VASP 6.6.1 calculations at the PBE level gave the formation energy, density and volume per atom of 9 crystals of space group Cmmm that contain oxygen shown in the table. The mean atomic mass depends only on the formula and is therefore not a calculated result.

| crystal | formation energy (eV/atom) | density (g/cm³) | volume per atom (Å³) | mean atomic mass (u) |
|---|---|---|---|---|
| Te2SO9 | -0.45 | 4.397 | 13.6 | 35.9 |
| RuSO | -0.53 | 5.977 | 13.8 | 49.7 |
| InSbSe2O2 | -0.61 | 5.869 | 20.1 | 71.1 |
| Ru3O8 | -0.79 | 5.807 | 11.2 | 39.2 |
| Ca2I2O | -1.93 | 4.084 | 28.5 | 70.0 |
| HfNb2Pb3O9 | -2.19 | 9.030 | 13.9 | 75.3 |
| TaVO5 | -2.39 | 4.212 | 17.6 | 44.6 |
| LaTaO4 | -3.03 | 7.062 | 15.0 | 64.0 |
| Ba3ZrTi2O9 | -3.15 | 5.955 | 13.8 | 49.5 |

A larger volume per atom usually goes together with a higher mean atomic mass in this table. Ca2I2O has a larger volume per atom than HfNb2Pb3O9 (28.5 Å³ against 13.9 Å³), but its mean atomic mass is lower (70.0 u against 75.3 u). RuSO and HfNb2Pb3O9 have nearly the same volume per atom (13.8 Å³ and 13.9 Å³) but clearly different mean atomic masses (49.7 u and 75.3 u). With 28.5 Å³, Ca2I2O has the largest volume per atom in the table, while Ru3O8 has the smallest, 11.2 Å³.